Defect formation energy, maximum shift of a host atom and outward shift of the neighbours of germanium vacancies in crystals that contain germanium

The following table collects defect formation energy, maximum shift of a host atom and outward shift of the neighbours for 11 germanium vacancies in crystals that contain germanium. These are calculated values, obtained with PET-OMAD-S using UPET.

```
crystal   crystal structure                                                defect  defect formation energy (eV)  max. shift of a host atom (Å)  mean outward shift of neighbours (Å)
Ge3C                   P3m1            Ge vacancy (site 4 of 6), cell of 31 atoms                         0.080                          0.499                                 -0.44
Ge4TeSe3                R3m            Ge vacancy (3-fold site), cell of 31 atoms                         0.137                          0.126                                  0.12
SiGe2Pb                 R3m  Ge vacancy (next to 3 Pb and 1 Si), cell of 27 atoms                         0.174                          0.510                                 -0.42
Ge6TeSe5                 Cm            Ge vacancy (site 4 of 4), cell of 35 atoms                         0.267                          0.226                                  0.03
Si3Ge2Sn               Imm2           Ge vacancy (next to 4 Si), cell of 29 atoms                         1.049                          2.395                                 -0.64
WSiGe                  I4mm                          Ge vacancy, cell of 26 atoms                         1.780                          0.196                                 -0.01
MoSiGe                 I4mm                          Ge vacancy, cell of 26 atoms                         1.887                          0.157                                  0.00
Ge                  diamond                          Ge vacancy, cell of 53 atoms                         1.944                          0.441                                 -0.44
Ge9Sn                   R3m            Ge vacancy (site 5 of 9), cell of 29 atoms                         2.327                          0.734                                 -0.40
Ti2GeC             P6_3/mmc                          Ge vacancy, cell of 31 atoms                         2.436                          0.081                                  0.00
SiGe7                 P-4m2            Ge vacancy (site 1 of 4), cell of 31 atoms                         2.557                          0.526                                 -0.42
```

The outward shift of the neighbours of the Ge vacancy in Ge4TeSe3, 0.12 Å, is the largest in the table, while that of the Ge vacancy in Si3Ge2Sn, -0.64 Å, is the smallest. The maximum shift of a host atom and the outward shift of the neighbours tend to move in opposite directions: where the maximum shift of a host atom is larger, the outward shift of the neighbours is mostly smaller. The Ge vacancy in Ge9Sn and the Ge vacancy in Ge are one example that goes against this tendency. The Ge vacancy in Ge9Sn has the larger maximum shift of a host atom (0.734 Å against 0.441 Å), but its outward shift of the neighbours is larger: -0.40 Å against -0.44 Å. The defects are neutral, and their energies refer to atoms exchanged with the pure elements.